**Calculated density of states near the Fermi level, net spin moment per atom and work function for films that contain iron**

The table lists density of states near the Fermi level, net spin moment per atom and work function for 10 films that contain iron. We compute every value with LDA, running VASP. The geometry comes from another method: we relax each crystal structure with PBEsol before computing anything else.

| crystal | crystal structure | film | DOS within 0.2 eV of the Fermi level (states/eV per atom) | net moment per atom (μB) | work function (eV) |
|---|---|---|---|---|---|
| Fe2Pd7(311) | – | 10 Å, Fe at the surface | 1.2 | 1.0 | 4.6 |
| FeNi2Pt(110) | Pmmm | 8.4 Å | 1.2 | 1.1 | 5.5 |
| TiFe2Sn(110) | Heusler | 4.2 Å | 1.2 | 0.4 | 4.3 |
| FeRu2Pb(110) | Heusler | 11.0 Å | 1.2 | 0.9 | 4.7 |
| FeCo(010) | Cmmm | 8.0 Å | 1.2 | 2.2 | 5.3 |
| Fe4Sn3Pb(10-11) | – | 8 Å, Pb at the surface | 1.1 | 1.0 | 4.4 |
| AlFe(110) | CsCl type | 4.0 Å | 1.1 | 0.9 | 4.6 |
| Fe2PdPt(110) | Pmmm | 8.7 Å | 1.0 | 1.6 | 5.3 |
| GaFe3(110) | Fm-3m | 8.0 Å | 1.0 | 1.6 | 5.0 |
| LiTiFePt(110) | F-43m | 8.3 Å | 1.0 | 0.3 | 3.9 |

FeCo(010) has the largest net spin moment per atom in the table, 2.2 μB, and LiTiFePt(110) has the smallest, 0.3 μB. The table shows a clear tendency. Crystals whose work function is larger mostly have a net spin moment per atom that is larger too. Take FeRu2Pb(110) and Fe4Sn3Pb(10-11). The work function of FeRu2Pb(110) is larger, 4.7 eV against 4.4 eV, but its net spin moment per atom, 0.9 μB, is smaller than that of Fe4Sn3Pb(10-11), 1.0 μB.